For 6 crystals of space group I4/mmm that contain nitrogen, the table gives the lattice parameter a and density as calculated with CHGNet 0.3.0 in the chgnet package. The mean atomic mass does not come from the calculations. It follows from the formula.

| crystal | mean atomic mass (u) | a (Å) | density (g/cm³) |
|---|---|---|---|
| W2MoN3 | 84.28 | 2.942 | 13.238 |
| Hf4TiN5 | 83.19 | 3.179 | 12.200 |
| Nb4N3 | 59.09 | 4.424 | 8.048 |
| Ti3NbN4 | 36.57 | 4.305 | 6.097 |
| Al2GaN3 | 27.62 | 2.929 | 5.133 |
| Sc3Al2N5 | 25.89 | 3.113 | 4.120 |

We see no clear link between the mean atomic mass and the lattice parameter a here. The lattice parameter a is largest for Nb4N3 and smallest for Al2GaN3: 4.424 Å against 2.929 Å.